Calculated density of states near the Fermi level and work function of films that contain antimony

For 13 films that contain antimony, the table shows the density of states near the Fermi level and work function. These were obtained from r2SCAN+rVV10 calculations in VASP 6.6.1. The geometry of each crystal was relaxed beforehand, using PBEsol.

```
crystal          crystal structure                     film  DOS within 0.2 eV of the Fermi level (states/eV per atom)  work function (eV)
Ba5Pb9Sb6(0001)                  –  14 Å, Sb at the surface                                                      0.577                 3.5
Sr2SnSbP2(100)                   –   9 Å, Sb at the surface                                                      0.442                 3.8
LaCuSb2(100)                P4/nmm                    8.7 Å                                                      0.340                 3.8
YSb(001)                 rock salt                   15.3 Å                                                      0.090                 4.2
Nb4SbO5(110)                     –  10 Å, Sb at the surface                                                      0.489                 4.2
MnNi2Sb(110)               Heusler                    4.2 Å                                                      0.611                 4.4
Ga3Au2Sb(111)                    –  14 Å, Sb at the surface                                                      0.321                 4.4
MnCo2Sb(110)               Heusler                    6.3 Å                                                      0.608                 4.4
InAu2Sb(100)                  Pmmn                    8.8 Å                                                      0.309                 4.5
AuSb2(001)                    Pa-3                    6.7 Å                                                      0.583                 4.7
PdSbSe(001)                  P2_13                   12.6 Å                                                      0.298                 4.9
FeSb2(010)                    Pnnm                    9.6 Å                                                      0.557                 4.9
CrSb(10-10)              NiAs type                   13.7 Å                                                      0.394                 5.0
```

Of all crystals in the table, CrSb(10-10) has the largest work function, at 5.0 eV. The smallest work function belongs to Ba5Pb9Sb6(0001), at 3.5 eV. The data give no clear trend between the density of states near the Fermi level and the work function. The density of states near the Fermi level is almost equal for Ba5Pb9Sb6(0001) (0.577 states/eV per atom) and AuSb2(001) (0.583 states/eV per atom). The work function, however, is 3.5 eV for Ba5Pb9Sb6(0001) and 4.7 eV for AuSb2(001).